I calculated the elastic constant C44, Poisson's ratio and bulk modulus of 10 crystals that contain magnesium with PBE+D3, using SIESTA, and collect the results in the table below.

| crystal | C44 (GPa) | Poisson's ratio | bulk modulus (GPa) |
|---|---|---|---|
| MgHgI4 (P-4m2) | 6 | 0.34 | 13.8 |
| Mg2SeS (R3m) | 15 | 0.35 | 53.2 |
| MgTe (zinc blende) | 16 | 0.36 | 35.3 |
| Mg4TeSe3 (P-43m) | 21 | 0.36 | 45.5 |
| Mg2CdHg2S5 (I-4m2) | 21 | 0.39 | 59.3 |
| MgHgS2 (P-4m2) | 22 | 0.39 | 59.7 |
| CaMgGe (half-Heusler) | 23 | 0.21 | 39.7 |
| MgTe (rock salt) | 36 | 0.22 | 53.6 |
| MgSe (rock salt) | 43 | 0.21 | 61.9 |
| RbMgF3 (cubic perovskite) | 49 | 0.23 | 65.4 |

I find the highest bulk modulus for RbMgF3 (65.4 GPa) and the lowest bulk modulus for MgHgI4 (13.8 GPa). Crystals with a higher elastic constant C44 tend to have a higher bulk modulus as well, although the trend is not strict. An exception is CaMgGe: its elastic constant C44 of 23 GPa is higher than that of Mg2CdHg2S5 (21 GPa), but its bulk modulus is lower, 39.7 GPa compared with 59.3 GPa. The comparison of MgTe (rock salt) with MgHgS2 runs against the tendency too: the elastic constant C44 is higher for MgTe (rock salt) (36 GPa) than for MgHgS2 (22 GPa), but the bulk modulus of MgTe (rock salt) (53.6 GPa) is lower than the 59.7 GPa I calculate for MgHgS2.